# Summary of mean nearest-neighbour distance and minimum direct gap for crystals of space group R3m

Calculated values of mean nearest-neighbour distance and minimum direct gap are given below for 9 crystals of space group R3m. All calculations used rev-vdW-DF2 and were run in VASP.

| crystal | mean nearest-neighbour distance (Å) | minimum direct gap (eV) |
|---|---|---|
| SnPbTeSe | 3.086 | 0.16 |
| GeBi2Se4 | 2.842 | 0.35 |
| Ge4SnSeS4 | 2.638 | 0.35 |
| ScSnSbTe4 | 2.991 | 0.49 |
| ZnSnTe2 | 2.727 | 0.59 |
| Ge4SnTe4Se | 2.859 | 0.59 |
| GaInS2 | 2.451 | 0.82 |
| Ga2SeS | 2.417 | 1.04 |
| AlInO3 | 1.948 | 2.38 |

A larger mean nearest-neighbour distance tends to go with a smaller minimum direct gap, although not in every case. Compare Ge4SnTe4Se with Ge4SnSeS4: mean nearest-neighbour distance 2.859 Å against 2.638 Å, minimum direct gap 0.59 eV against 0.35 eV. Here the larger mean nearest-neighbour distance comes with a larger minimum direct gap, contrary to the tendency.